Here we list mean nearest-neighbour distance, work function and surface energy for 10 films with (100) faces. The calculations used r2SCAN and were run in the unnamed code.

<table>
<tr><th>crystal</th><th>crystal structure</th><th>film</th><th>mean nearest-neighbour distance (Å)</th><th>work function (eV)</th><th>surface energy (J/m²)</th></tr>
<tr><td>Ni2B(100)</td><td>I4/mcm</td><td>5.0 Å</td><td>1.9552</td><td>4.3</td><td>2.855</td></tr>
<tr><td>YScInN3(100)</td><td>Imm2</td><td>8.4 Å</td><td>2.2063</td><td>3.7</td><td>2.441</td></tr>
<tr><td>YIr2Si2(100)</td><td>I4/mmm</td><td>6.0 Å</td><td>2.4885</td><td>4.5</td><td>2.246</td></tr>
<tr><td>ZrAl3(100)</td><td>I4/mmm</td><td>6.0 Å</td><td>2.8266</td><td>4.4</td><td>1.837</td></tr>
<tr><td>CoNi2Si6(100)</td><td>Immm</td><td>3.8 Å</td><td>2.2792</td><td>4.7</td><td>1.594</td></tr>
<tr><td>Ni3Sn(100)</td><td>Pmmn</td><td>8.4 Å</td><td>2.5224</td><td>4.8</td><td>1.573</td></tr>
<tr><td>AlCu(100)</td><td>C2/m</td><td>11.3 Å</td><td>2.5495</td><td>4.7</td><td>1.399</td></tr>
<tr><td>PaSb2(100)</td><td>P4/nmm</td><td>4.3 Å</td><td>3.0448</td><td>4.9</td><td>0.893</td></tr>
<tr><td>BaIrGe(100)</td><td>P4/nmm</td><td>8.4 Å</td><td>2.6631</td><td>2.7</td><td>0.782</td></tr>
<tr><td>AuSn4(100)</td><td>Ccce</td><td>6.6 Å</td><td>2.7009</td><td>4.2</td><td>0.380</td></tr>
</table>

The highest surface energy belongs to Ni2B(100) (2.855 J/m²). The lowest surface energy belongs to AuSn4(100) (0.380 J/m²). The table shows a trend. Where the mean nearest-neighbour distance is larger, the surface energy is mostly lower. Compare ZrAl3(100) and AlCu(100). ZrAl3(100) has the larger mean nearest-neighbour distance, 2.8266 Å against 2.5495 Å. But its surface energy is higher, 1.837 J/m² against 1.399 J/m². Likewise, PaSb2(100) has a larger mean nearest-neighbour distance than AuSn4(100), 3.0448 Å against 2.7009 Å, but a higher surface energy, 0.893 J/m² against 0.380 J/m².